Comparing work function, mean nearest-neighbour distance and surface energy across films with (0001) faces

This table lists the work function, mean nearest-neighbour distance and surface energy of 14 films with (0001) faces. The values were calculated with LDA in VASP.

```
crystal        crystal structure    film  work function (eV)  mean nearest-neighbour distance (Å)  surface energy (J/m²)
In3Ni2(0001)               P-3m1   5.2 Å                4.55                               2.6253                   1.24
AlCoW(0001)               P3_112   6.4 Å                4.80                               2.4321                   2.09
Fe3Ge(0001)             P6_3/mmc   4.0 Å                5.09                               2.3864                   2.00
Te(0001)                  P3_221   4.0 Å                4.30                               2.5927                   0.70
Ti(0001)                     hcp   6.9 Å                4.72                               2.7312                   2.27
WSi2(0001)                P6_222  11.0 Å                4.59                               2.4826                   2.28
Mg3Sn(0001)             P6_3/mmc  12.8 Å                3.76                               3.0597                   0.59
TaSi(0001)              P6_3/mmc   9.8 Å                4.79                               2.4480                   1.52
Ni(0001)                     hcp  16.1 Å                5.51                               2.4120                   2.41
MoSi2(0001)               P6_222  13.1 Å                4.46                               2.4891                   2.35
Ge(0001)                     hcp   7.5 Å                4.57                               2.9022                   0.70
La3Sc(0001)             P6_3/mmc   5.7 Å                3.64                               3.2460                   0.89
Ti3AgS3(0001)           P6_3/mmc   4.5 Å                4.23                               2.3732                   0.91
Al3Ni2(0001)               P-3m1   4.9 Å                4.45                               2.3864                   1.84
```

The table spans values of the work function from 3.64 eV to 5.51 eV. The top value is found for Ni(0001). The bottom value is found for La3Sc(0001). In most cases, a larger work function goes with a higher surface energy. Comparing TaSi(0001) and MoSi2(0001) shows an exception. The work function is larger for TaSi(0001) (4.79 eV) than for MoSi2(0001) (4.46 eV). The surface energy, however, is lower for TaSi(0001) (1.52 J/m²) than for MoSi2(0001) (2.35 J/m²). A similar work function does not mean a similar surface energy. Ti(0001) and TaSi(0001) show this with a work function of 4.72 eV and 4.79 eV, but a surface energy of 2.27 J/m² and 1.52 J/m².